# Computed lattice parameter b, band gap and volume per atom of crystals of space group P222

The lattice parameter b, band gap and volume per atom shown in the table for 10 crystals of space group P222 are not measured but computed, using PBE as implemented in VASP.

| crystal | b (Å) | band gap (eV) | volume per atom (Å³) |
|---|---|---|---|
| LiCuHgI4 | 6.37 | 0.69 | 36.69 |
| Mg2Cd3Hg3S8 | 5.91 | 0.88 | 25.60 |
| ScInCdSe4 | 5.97 | 1.08 | 30.47 |
| ZrHfNbGeO8 | 5.09 | 0.00 | 10.82 |
| CdHgSeS | 6.12 | 0.00 | 28.40 |
| Mg2Cd3Hg3Se8 | 6.19 | 0.36 | 29.41 |
| ZrHfSn2O8 | 5.16 | 2.79 | 11.53 |
| AlGa2InP4 | 5.63 | 1.33 | 22.15 |
| Mg2Cd3Hg3Te8 | 6.62 | 0.39 | 36.01 |
| CuAgHgI4 | 6.42 | 0.59 | 37.63 |

On the whole, the volume per atom and the lattice parameter b rise together: where the volume per atom is larger, the lattice parameter b is mostly larger too, with some exceptions. Compare LiCuHgI4 with Mg2Cd3Hg3Te8: LiCuHgI4 has the larger volume per atom, 36.69 Å³ against 36.01 Å³, while its lattice parameter b of 6.37 Å is smaller than the 6.62 Å of Mg2Cd3Hg3Te8. CuAgHgI4 stands out with a volume per atom of 37.63 Å³, the largest in the table, while the volume per atom of ZrHfNbGeO8, at 10.82 Å³, is the smallest. A clear group trend appears in Mg2Cd3Hg3S8 25.60 Å³, Mg2Cd3Hg3Se8 29.41 Å³, Mg2Cd3Hg3Te8 36.01 Å³: as one element is exchanged for its heavier neighbour in the same group, the volume per atom grows at every step.